# Elastic constant C44, longitudinal speed of sound and Debye temperature in a set of crystals that contain oxygen

For 10 crystals that contain oxygen, the elastic constant C44, longitudinal speed of sound and Debye temperature were obtained from MACE-MPA-0+D3(BJ) calculations carried out with MACE 0.3.16, and the results are collected in the following table.

```
crystal,C44 (GPa),longitudinal speed of sound (km/s),elastic Debye temperature (K)
ZrHf3O8 (R-3m),181.0,6.4,502.7
LuScAl2O6 (R3),102.7,6.8,609.8
Zn2Al3GaO8 (R-3m),78.4,8.0,672.8
Mg3SeO6 (R-3),76.7,7.8,668.6
Ta2Zn2O7 (Fd-3m),63.2,5.7,452.4
Ca3SiO (Pm-3m),48.1,7.0,498.6
KLaAu4O8 (I-4),37.6,3.9,271.6
Cd2SiSnO6 (R3),26.8,5.7,396.6
GaInCu2O4 (P-3m1),24.3,5.5,377.3
Na2ScH4ClO4 (P4/nmm),17.8,4.4,285.5
```

A higher Debye temperature is usually accompanied by a higher longitudinal speed of sound in this table. Not every crystal fits. ZrHf3O8 has a higher Debye temperature than Ca3SiO (502.7 K against 498.6 K), but a lower longitudinal speed of sound (6.4 km/s against 7.0 km/s).